**Crystals that contain arsenic and their elastic constant C11, Debye temperature and minimum direct gap**

The table below lists the elastic constant C11, Debye temperature and minimum direct gap of 7 crystals that contain arsenic, as calculated with r2SCAN+D3(BJ) in VASP.

| crystal | C11 (GPa) | elastic Debye temperature (K) | minimum direct gap (eV) |
|---|---|---|---|
| As2O3 (Fd-3m) | 26.11 | 219.09 | 4.599 |
| AlAs (zinc blende) | 119.64 | 407.85 | 2.750 |
| Al4As3P (P-43m) | 124.83 | 437.28 | 1.669 |
| MgGeAs2 (I-42d) | 95.72 | 303.87 | 1.310 |
| Al2SbAs (P-4m2) | 125.43 | 344.29 | 1.054 |
| GaAs (zinc blende) | 119.76 | 348.37 | 1.052 |
| AlAs (Pa-3) | 141.77 | 425.27 | 0.822 |

In general, a larger minimum direct gap goes together with a lower elastic constant C11. AlAs (zinc blende) and MgGeAs2 form an exception: with minimum direct gap values of 2.750 eV and 1.310 eV, the elastic constant C11 of AlAs (zinc blende) (119.64 GPa) is higher than that of MgGeAs2 (95.72 GPa). The minimum direct gap ranges from 0.822 eV for AlAs (Pa-3) to 4.599 eV for As2O3.